This entry records calculated change in volume per atom and substitution energy for 7 point defects in crystals that contain tin. All values were obtained with SG4 as implemented in VASP.

| crystal | crystal structure | defect | change in volume (%) | substitution energy (eV) |
|---|---|---|---|---|
| SrSnO3 | Imma | Ge-doped, cell of 30 atoms | −2.7 | 0.22 |
| Cu2HgSnS4 | I-42m | Al-doped, cell of 32 atoms | −1.9 | −1.32 |
| CuSn | NiAs type | Al-doped, cell of 32 atoms | −1.4 | 0.24 |
| Ca3SnO | Pm-3m | Ge-doped, cell of 40 atoms | −0.8 | 0.44 |
| ZnHgSn2Sb4 | I-4 | In-doped, cell of 32 atoms | −0.3 | 0.01 |
| Cu2ZnSnSe4 | I-42m | Hf-doped, cell of 40 atoms | −0.3 | −1.55 |
| ZnSnAs2 | I-42d | Pb-doped, cell of 32 atoms | 0.6 | 0.75 |

The change in volume per atom ranges from −2.7 % for Ge-doped SrSnO3 to 0.6 % for Pb-doped ZnSnAs2. The table does not suggest any clear connection between the change in volume per atom and the substitution energy. The mean change in volume per atom is 0.0 % among the 3 crystals that contain zinc and −1.7 % among those that do not. Only neutral defects are considered, and the pure elements serve as the reservoir for the atoms exchanged.